We calculate densities of states near the Fermi level for 8 crystals that contain tungsten with revPBE, running ABINIT, and list the results below. We take structures that were relaxed beforehand with PBE, not with the method of these calculations. The mean atomic mass is not a calculated result. It follows directly from the formula.

```
crystal  structure  mean atomic mass (u)  DOS within 0.2 eV of the Fermi level (states/eV per atom)
ScVW          Imma                 93.25                                                       1.66
TiVW          Imma                 94.22                                                       1.37
ZrVW          Imma                108.67                                                       1.21
Ta3W3N4       P4mm                115.04                                                       0.28
TiW           Cmmm                115.85                                                       1.40
TiW      CsCl type                115.85                                                       1.69
TiW         P4/mmm                115.85                                                       1.12
HfVW          Imma                137.76                                                       1.24
```

- The density of states near the Fermi level spans from 0.28 states/eV per atom for Ta3W3N4 to 1.69 states/eV per atom for TiW (CsCl type).
- We find no clear link between the density of states near the Fermi level and the mean atomic mass for these crystals.
- Replacing one element by the next heavier member of its group changes the density of states near the Fermi level without a consistent direction: TiVW 1.37 states/eV per atom, ZrVW 1.21 states/eV per atom, HfVW 1.24 states/eV per atom.